Calculated distance to the site's neighbours, maximum atomic spin moment, substitution energy and maximum gap near the Fermi level of point defects in crystals that contain oxygen

The table lists the distance to the site's neighbours, maximum atomic spin moment, substitution energy and maximum gap near the Fermi level of 9 point defects in crystals that contain oxygen. All values were calculated with PBE in VASP.

```
crystal     crystal structure                      defect  mean distance to neighbours (Å)  max. spin moment of an atom (μB)  substitution energy (eV)  max. gap near the Fermi level (eV)
Ba2SnO4                I4/mmm  In-doped, cell of 35 atoms                             2.18                              0.08                      2.20                               2.526
AlInO3                    R32  Cd-doped, cell of 40 atoms                             2.30                              0.09                      2.70                               2.136
LaSc2AlO6                  R3  Cd-doped, cell of 40 atoms                             2.35                              0.13                      5.78                               3.920
K2BiSbO6                   R3  Ge-doped, cell of 40 atoms                             1.95                              0.13                      1.90                               1.323
Al3GaO6                    R3  Pb-doped, cell of 40 atoms                             2.29                              0.27                      8.02                               1.959
NaMgBO3                  C2/c  Ge-doped, cell of 36 atoms                             1.77                              0.31                      4.62                               2.041
LaClO                  P4/nmm  Te-doped, cell of 24 atoms                             3.67                              0.38                      3.84                               2.984
Mg2Se3C2O3                 C2   F-doped, cell of 30 atoms                             1.50                              0.40                      1.69                               1.403
NaCoO2               P6_3/mmc  Mn-doped, cell of 32 atoms                             1.96                              2.31                     -1.22                               0.556
```

A larger maximum gap near the Fermi level usually goes with a larger distance to the site's neighbours in this table. The trend fails for Ge-doped NaMgBO3 against Mn-doped NaCoO2. Maximum gap near the Fermi level: 2.041 eV and 0.556 eV. Distance to the site's neighbours: 1.77 Å and 1.96 Å. The distance to the site's neighbours of Ge-doped NaMgBO3 is smaller despite the larger maximum gap near the Fermi level. The maximum gap near the Fermi level is largest for Cd-doped LaSc2AlO6 and smallest for Mn-doped NaCoO2. The two values are 3.920 eV and 0.556 eV. Group 1: the 3 crystals that contain aluminium, mean maximum gap near the Fermi level 2.672 eV. Group 2: all others, mean maximum gap near the Fermi level 1.805 eV. Each defect is neutral. Its energy counts atoms as exchanged with the pure elements.